Computed band gap and lattice parameter a for crystals of space group P3m1 that contain hydrogen

This table brings together 16 crystals of space group P3m1 that contain hydrogen and reports their band gap and lattice parameter a, which we compute with PBEsol in Quantum ESPRESSO.

| crystal | band gap (eV) | a (Å) |
|---|---|---|
| Ca2PH | 1.484 | 4.160 |
| CuAgB2H8 | 2.517 | 4.048 |
| AlGePbH | 0.000 | 4.219 |
| GaSnPbH | 0.000 | 4.440 |
| BaAlSiH | 0.613 | 4.300 |
| BaGaSiH | 0.431 | 4.252 |
| SrGaSnH | 0.444 | 4.422 |
| CaGaGeH | 0.269 | 4.100 |
| Sr2PH | 1.513 | 4.394 |
| GaGePbH | 0.000 | 4.198 |
| Pb2PH | 0.000 | 3.942 |
| BaGaSnH | 0.293 | 4.533 |
| SrGaGeH | 0.393 | 4.198 |
| BaGaGeH | 0.147 | 4.312 |
| GaSiPbH | 0.000 | 4.126 |
| NaAgB2H8 | 3.390 | 4.357 |

We find no clear connection between the lattice parameter a and the band gap among these crystals. Replacing one element by the next in its group moves the band gap up at some steps and down at others: CaGaGeH 0.269 eV, SrGaGeH 0.393 eV, BaGaGeH 0.147 eV. A mean band gap of 0.220 eV characterizes the 9 crystals that contain gallium, while the remaining crystals average 1.360 eV.

Measured band gaps are usually larger than those that PBEsol gives.